This report covers 9 crystals of three elements. Their band gaps were obtained from rev-vdW-DF2 calculations carried out in VASP and are given in the following table. The geometries were not relaxed in the present calculations. They had been relaxed earlier with PBE+D3(BJ). It should be stated that the mean atomic mass follows from the formula alone and is not a calculated quantity.

```
crystal   structure  band gap (eV)  mean atomic mass (u)
WSeS          P-6m2          0.840                 98.29
MgSnO2         P4mm          1.448                 43.75
GaIn3Se4       P3m1          0.248                 91.26
TiReSe4       P-6m2          0.000                 91.66
W2SeS3       Pmn2_1          0.820                 90.47
AlB5P6         Amm2          0.000                 22.24
WTeS           C2/m          0.690                114.50
W2SeS3           Pm          0.886                 90.47
Mo2SeS3        C2/m          0.669                 61.18
```

The values of band gap and mean atomic mass do not appear to be related in any systematic way here.